# Substitution energy and density of states near the Fermi level in a set of point defects in crystals that contain aluminium

This table covers substitution energy and density of states near the Fermi level for 8 point defects in crystals that contain aluminium. The numbers come from calculations. They were run in the unnamed plane-wave code with PBEsol.

```
crystal   crystal structure                                                                defect  substitution energy (eV)  DOS within 0.4 eV of the Fermi level (states/eV per atom)
Al5FeCu4             P4/mmm                                            Co-doped, cell of 40 atoms                      -0.3                                                       0.31
Al3Pt2                P-3m1  Sn-doped, −0.8% biaxial strain in the (0001) plane, cell of 45 atoms                       1.3                                                       0.18
ZnAl4Ni                I422                                            Ag-doped, cell of 24 atoms                       0.3                                                       0.39
AlCu                   C2/m                                            Cd-doped, cell of 30 atoms                       0.5                                                       0.20
Nb2AlN3                C2/m                                             O-doped, cell of 36 atoms                      -1.8                                                       0.31
AlPt3                P4/mbm                                            Ga-doped, cell of 32 atoms                       1.0                                                       0.53
TiAl                   C2/m                                             V-doped, cell of 36 atoms                       0.6                                                       0.68
Mn2Al                I4/mmm                                            Re-doped, cell of 27 atoms                       0.3                                                       0.78
```

Re-doped Mn2Al has the highest density of states near the Fermi level in the table, at 0.78 states/eV per atom. Sn-doped Al3Pt2 has the lowest, at 0.18 states/eV per atom. The density of states near the Fermi level and the substitution energy show no clear relation in this table. All defects here carry no charge. Atoms are exchanged with the pure elements.